### Tellurium-doped crystals that contain sulfur: change in volume per atom and distance to the site's neighbours

Calculations with Stillinger-Weber in LAMMPS give the change in volume per atom and distance to the site's neighbours for the 7 tellurium-doped crystals that contain sulfur in the table below.

| crystal | crystal structure | defect | change in volume (%) | mean distance to neighbours (Å) |
|---|---|---|---|---|
| CdS | wurtzite | Te-doped, cell of 48 atoms | 1.38 | 2.71 |
| Cd3SeS2 | Cm | Te-doped, cell of 36 atoms | 1.21 | 2.72 |
| Zn2SeS | P-4m2 | Te-doped, cell of 32 atoms | 2.32 | 2.59 |
| Cd6Se5S | P3m1 | Te-doped, cell of 36 atoms | 1.19 | 2.74 |
| ZnS | R3m | Te-doped, cell of 30 atoms | 3.31 | 2.57 |
| CdHgSeS | R3m | Te-doped, cell of 28 atoms | 1.48 | 2.73 |
| Zn3HgSe2S2 | Pmm2 | Te-doped, cell of 32 atoms | 2.25 | 2.60 |

On the whole, the distance to the site's neighbours is smaller where the change in volume per atom is larger, although this is a tendency and not a strict rule. Te-doped CdHgSeS and Te-doped CdS go against this. Although Te-doped CdHgSeS has the larger change in volume per atom of the two (1.48 % and 1.38 %), its distance to the site's neighbours of 2.73 Å is larger than the 2.71 Å of Te-doped CdS. The mean change in volume per atom is 1.31 % for the 4 crystals that contain cadmium and 2.63 % for all the others.